Crystals that contain niobium: densities of states near the Fermi level

The table below lists the densities of states near the Fermi level of 9 crystals that contain niobium, calculated with r2SCAN in VASP 6.6.1. Geometries come from an earlier relaxation with PBE. The mean atomic mass is not a result of the calculations but follows directly from the formula.

```
crystal,mean atomic mass (u),DOS within 0.2 eV of the Fermi level (states/eV per atom)
TaNb4N5 (P-6m2),62.3,0.064
NbBC2 (R3m),31.9,0.075
TaNbAl6 (C2/m),54.5,0.125
Nb3MoN4 (P-6m2),53.8,0.256
Sr2HfNbO6 (I4/m),54.3,0.263
Ta2NbC3 (I4/mmm),81.8,0.272
Nb2W2C3N (Fmm2),75.4,0.354
TaNbSe5 (Pm),95.5,0.589
TaNbIrRu5 (Pmm2),121.4,1.032
```

At 1.032 states/eV per atom, the density of states near the Fermi level of TaNbIrRu5 is the highest in the table, while TaNb4N5 has the lowest, 0.064 states/eV per atom. There is a tendency for the mean atomic mass to be higher where the density of states near the Fermi level is higher. This does not hold for Nb3MoN4 and TaNb4N5. The density of states near the Fermi level of Nb3MoN4 is higher (0.256 states/eV per atom against 0.064 states/eV per atom), while its mean atomic mass is lower (53.8 u against 62.3 u).